# Crystals that contain selenium: computed band gaps

The table below covers 8 crystals that contain selenium. Its columns give the band gaps. None of these values was measured. They come from B3LYP calculations in the unnamed code. The crystal structures were relaxed beforehand with a different method, PBE+D3(BJ). Unlike the other columns, the mean atomic mass depends only on the formula.

| crystal | structure | mean atomic mass (u) | band gap (eV) |
|---|---|---|---|
| Al2In2Se3S | P3m1 | 69.07 | 2.2 |
| HfPtSe2S2 | P2/m | 99.27 | 1.5 |
| TiPtSe2S2 | P2/m | 77.50 | 1.1 |
| Ga2In2Se3S | P3m1 | 79.76 | 1.5 |
| ZrPtSe2S2 | P2/m | 84.73 | 1.4 |
| AlGa3In4Se6S2 | P3m1 | 77.09 | 1.6 |
| PtSnSe2S2 | P2/m | 89.31 | 1.3 |
| AlGaIn2Se3S | P3m1 | 74.41 | 1.9 |

The band gap and the mean atomic mass mostly move in opposite directions here. Where the band gap is larger, the mean atomic mass is usually lower. The tendency does not always hold. For HfPtSe2S2 the band gap is 1.5 eV, for TiPtSe2S2 it is 1.1 eV. The mean atomic mass of HfPtSe2S2 is 99.27 u, which is higher than the 77.50 u of TiPtSe2S2.